**The maximum gap near the Fermi level, distance to the site's neighbours and substitution energy of point defects in crystals that contain antimony**

We look at 14 point defects in crystals that contain antimony in this table. The columns hold the maximum gap near the Fermi level, distance to the site's neighbours and substitution energy. Every value was calculated with VASP using PBEsol.

```
crystal      crystal structure                             defect  max. gap near the Fermi level (eV)  mean distance to neighbours (Å)  substitution energy (eV)
Na3SbO4                  P-43n          P-doped, cell of 32 atoms                                2.17                             1.57                      -4.7
Al2SbAs                    R3m         Se-doped, cell of 28 atoms                                0.76                             2.55                      -0.5
Na9Sb2P                   Immm         Te-doped, cell of 24 atoms                                0.29                             3.49                      -0.4
Bi2Sb2Te5Se                  –  Sn-doped, sheet, cell of 20 atoms                                0.46                             3.04                       0.0
Al4SbAs3                  Pmm2         Te-doped, cell of 32 atoms                                0.85                             2.72                       0.3
AlGa3Sb2As2              P-4m2         Zn-doped, cell of 32 atoms                                0.20                             2.58                       0.3
Al4Sb3As                 P-43m         Te-doped, cell of 32 atoms                                0.74                             2.74                       0.4
GaAlSb2                    R3m         Zn-doped, cell of 28 atoms                                0.24                             2.60                       0.5
Cs3Sb2Cl9                 P321         As-doped, cell of 28 atoms                                2.21                             2.51                       0.6
Al2GaSb3                  P3m1         Sn-doped, cell of 24 atoms                                0.48                             2.64                       0.7
Al5GaSb2As4                 Cm         Zn-doped, cell of 24 atoms                                0.61                             2.46                       0.8
ScPtSb            half-Heusler         Ni-doped, cell of 24 atoms                                0.49                             2.66                       0.9
Hf4CoIr3Sb4              P-43m         Te-doped, cell of 24 atoms                                1.05                             2.95                       1.2
Cs2AgSbCl6               Fm-3m         Te-doped, cell of 30 atoms                                0.86                             2.74                       2.6
```

In this table, knowing the distance to the site's neighbours of a crystal tells you little about its maximum gap near the Fermi level. The two are not clearly linked.

We treat neutral defects only. Their energies assume the atoms come from, or go to, the pure elements.